### Calculated volume per atom and effective electron mass of crystals of three elements

We calculated the volume per atom and effective electron mass of 8 crystals of three elements with PW91 as implemented in SIESTA 5.4.2, and the values are collected in the table. The mean atomic mass column was determined from the composition alone and did not depend on the calculations.

```
crystal   structure  volume per atom (Å³)  electron mass (mₑ)  mean atomic mass (u)
TiSi3O8        C222                 9.600               3.211                 21.68
Sc5Al2N7      I-4m2                13.448               1.041                 26.91
ZrSi2O6        C222                17.504               0.684                 27.04
LiBO2        P2_1/c                 9.716               0.621                 12.44
ZrZnO3         C2/m                13.679               0.446                 40.92
B7Sb4P3         R3m                15.827               0.375                 46.83
SiSn3O8        Cmmm                11.620               0.163                 42.68
Al3Sb2As      I-4m2                28.233               0.102                 66.56
```

Crystals with a higher mean atomic mass generally had a smaller effective electron mass, although the trend was not strict. Compared with LiBO2, Sc5Al2N7 had a higher mean atomic mass (26.91 u against 12.44 u) but a larger effective electron mass (1.041 mₑ against 0.621 mₑ), contrary to the trend. With 3.211 mₑ, TiSi3O8 showed the largest effective electron mass of all entries. At the other end, the effective electron mass of Al3Sb2As was 0.102 mₑ.